# Band gaps of crystals of space group F-43m

For 8 crystals of space group F-43m the calculated band gaps are given below. The calculations used PBE and were run in SIESTA. Structural relaxation was done beforehand with r2SCAN. The mean atomic mass is not a calculated result. It follows directly from the formula.

| crystal | mean atomic mass (u) | band gap (eV) |
|---|---|---|
| LaTiAlPbO6 | 51.7 | 2.57 |
| Cu2AuBi | 133.3 | 0.00 |
| LaZrAlPbO6 | 56.0 | 3.17 |
| LaAlSnPbO6 | 58.8 | 3.38 |
| AuHg2Bi | 201.8 | 0.00 |
| In2AuBi | 158.9 | 0.00 |
| LaHfAlPbO6 | 64.8 | 3.22 |
| Ag2AuBi | 155.4 | 0.00 |

There is a tendency for the mean atomic mass to go down as the band gap goes up, with some exceptions. LaAlSnPbO6 and LaTiAlPbO6 go against this tendency. LaAlSnPbO6 has the larger band gap (3.38 eV against 2.57 eV), yet its mean atomic mass is higher (58.8 u against 51.7 u).